Films with (110) faces: calculated band gap, ionisation energy and electron affinity

Calculated values only: band gap, ionisation energy and electron affinity of 7 films with (110) faces, obtained with SIESTA at the vdW-DF level. Relaxation of the structures was done separately, with PBE, before the runs listed here.

```
crystal	crystal structure	film	band gap (eV)	ionisation energy (eV)	electron affinity (eV)
V2Cd2O7(110)	C2/m	5.5 Å	2.521	7.236	4.715
GaN(110)	zinc blende	9.6 Å	1.551	5.824	4.274
AgGaS2(110)	I-42d	6.1 Å	2.065	6.024	3.959
Ba2CaMoO6(110)	Fm-3m	6.0 Å	2.464	4.596	2.132
Li3As(110)	Fm-3m	15.2 Å	1.253	3.856	2.602
BiVO4(110)	I4_1/amd	5.2 Å	3.163	7.644	4.482
SiC(110)	zinc blende	9.3 Å, H-capped	2.339	5.394	3.055
```

Of all entries, BiVO4(110) has the largest band gap (3.163 eV) and Li3As(110) the smallest (1.253 eV). In general, band gap and ionisation energy go up together here, with a few departures.

Ba2CaMoO6(110) and GaN(110) go against this: Ba2CaMoO6(110) has the larger band gap (2.464 eV against 1.551 eV), yet its ionisation energy is lower, 4.596 eV against 5.824 eV. Mean band gap: 2.716 eV for the 3 crystals that contain oxygen, 1.802 eV for all others.